**Ionisation energy, net spin moment per atom and energy above the bulk across single layers**

The table lists ionisation energy, net spin moment per atom and energy above the bulk for 8 single layers. All values were calculated with r2SCAN+rVV10 in VASP.

<table>
<tr><th>crystal</th><th>ionisation energy (eV)</th><th>net moment per atom (μB)</th><th>energy above the bulk (J/m²)</th></tr>
<tr><td>CrClO</td><td>6.469</td><td>1.0</td><td>0.25</td></tr>
<tr><td>FeH2O2</td><td>1.323</td><td>0.8</td><td>0.69</td></tr>
<tr><td>CoMoTeO6</td><td>6.580</td><td>0.3</td><td>0.55</td></tr>
<tr><td>CoC2S2N2</td><td>5.151</td><td>0.1</td><td>0.26</td></tr>
<tr><td>NiH2O2</td><td>2.819</td><td>0.4</td><td>0.69</td></tr>
<tr><td>MnPS3</td><td>5.717</td><td>1.0</td><td>0.26</td></tr>
<tr><td>CrCl3</td><td>7.423</td><td>0.8</td><td>0.21</td></tr>
<tr><td>CrH2O2</td><td>2.874</td><td>0.8</td><td>0.90</td></tr>
</table>

Energy above the bulk and ionisation energy run in opposite directions, as a rule. A higher energy above the bulk mostly comes with a lower ionisation energy. Exceptions exist. Take CoMoTeO6: its energy above the bulk, 0.55 J/m², is higher than that of CoC2S2N2, 0.26 J/m². Yet its ionisation energy, 6.580 eV, is higher than that of CoC2S2N2, 5.151 eV. Split the table. The 3 crystals that contain hydrogen average 0.76 J/m² in energy above the bulk, the remaining ones 0.31 J/m². CrH2O2 has the highest energy above the bulk in the table, 0.90 J/m². CrCl3 has the lowest energy above the bulk, 0.21 J/m².